### Young's modulus, transverse speed of sound and longitudinal speed of sound across crystals that contain silicon

These are calculated values, not measured ones: Young's modulus, transverse speed of sound and longitudinal speed of sound for 9 crystals that contain silicon, computed with PBEsol using the unnamed plane-wave code. The mean atomic mass is given by the composition, so it does not come out of the calculations.

| crystal | structure | Young's modulus (GPa) | transverse speed of sound (km/s) | mean atomic mass (u) | longitudinal speed of sound (km/s) |
|---|---|---|---|---|---|
| CdAg2SiS4 | I-42m | 50 | 1.98 | 60.6 | 4.5 |
| La2AlSi | Amm2 | 59 | 2.06 | 83.2 | 4.1 |
| Ta3SiC2 | P6_3/mmc | 305 | 2.99 | 99.2 | 5.7 |
| RuMoSiC | P3m1 | 211 | 3.04 | 59.3 | 6.6 |
| Si9GeSn2 | P31m | 117 | 3.66 | 46.9 | 6.4 |
| Mo2SiGe3 | Amm2 | 369 | 4.33 | 73.0 | 6.9 |
| Fe8Si7Ge | R3 | 357 | 4.57 | 44.7 | 7.9 |
| Si2C | Cm | 220 | 5.62 | 22.7 | 9.6 |
| SiC | C2/m | 366 | 7.03 | 20.0 | 11.4 |

There is a tendency for the transverse speed of sound to be higher where the longitudinal speed of sound is higher. CdAg2SiS4 has a higher longitudinal speed of sound than La2AlSi (4.5 km/s vs. 4.1 km/s), yet the transverse speed of sound of CdAg2SiS4 is lower: 1.98 km/s vs. 2.06 km/s.